Below are the outward shift of the neighbours and maximum shift of a host atom of 11 point defects in crystals that contain nitrogen. Every value was computed with PBEsol using VASP 6.6.1.

```
crystal     crystal structure                                                    defect  mean outward shift of neighbours (Å)  max. shift of a host atom (Å)
WMo3N4                  P-3m1                Mo vacancy (site 2 of 2), cell of 31 atoms                                 0.001                            0.1
ScAlGaInN4               P2/m                       In-on-Al antisite, cell of 32 atoms                                 0.119                            0.1
Nb2VN3                    R32                        V-on-Nb antisite, cell of 24 atoms                                -0.039                            0.0
HfBrN                       –                       Hf vacancy, sheet, cell of 23 atoms                                 0.111                            0.6
YSc2In2N5                  Cm  N vacancy (next to 1 In, 3 Sc and 2 Y), cell of 29 atoms                                 0.058                            0.2
Zr2HfTiN4                Pmm2                       Zr-on-Hf antisite, cell of 32 atoms                                 0.028                            0.0
HfTi3N4                  Cmmm         Hf-on-Ti antisite (site 1 of 2), cell of 32 atoms                                 0.033                            0.0
GaInN2                   P3m1         In-on-Ga antisite (site 1 of 4), cell of 48 atoms                                 0.161                            0.2
Al2Ga3InN6                 Pm                Ga vacancy (site 1 of 3), cell of 23 atoms                                 0.195                            0.2
GaN               zinc blende                               N vacancy, cell of 31 atoms                                -0.045                            0.0
HfTiCN                    R3m                       Hf-on-Ti antisite, cell of 28 atoms                                 0.038                            0.0
```

The Ga vacancy in Al2Ga3InN6 has the largest outward shift of the neighbours in the table, at 0.195 Å, while the N vacancy in GaN has the smallest outward shift of the neighbours, at -0.045 Å. On the whole, crystals with a larger outward shift of the neighbours also have a larger maximum shift of a host atom, though the trend is not strict. Comparing the Hf-on-Ti antisite in HfTiCN and the Mo vacancy in WMo3N4 shows an exception. The outward shift of the neighbours is larger for the Hf-on-Ti antisite in HfTiCN (0.038 Å) than for the Mo vacancy in WMo3N4 (0.001 Å). The maximum shift of a host atom, however, is smaller for the Hf-on-Ti antisite in HfTiCN (0.0 Å) than for the Mo vacancy in WMo3N4 (0.1 Å). Another counter-example: although the In-on-Al antisite in ScAlGaInN4 has a larger outward shift of the neighbours than the N vacancy in YSc2In2N5 (0.119 Å and 0.058 Å respectively), its maximum shift of a host atom is smaller, at 0.1 Å compared with 0.2 Å.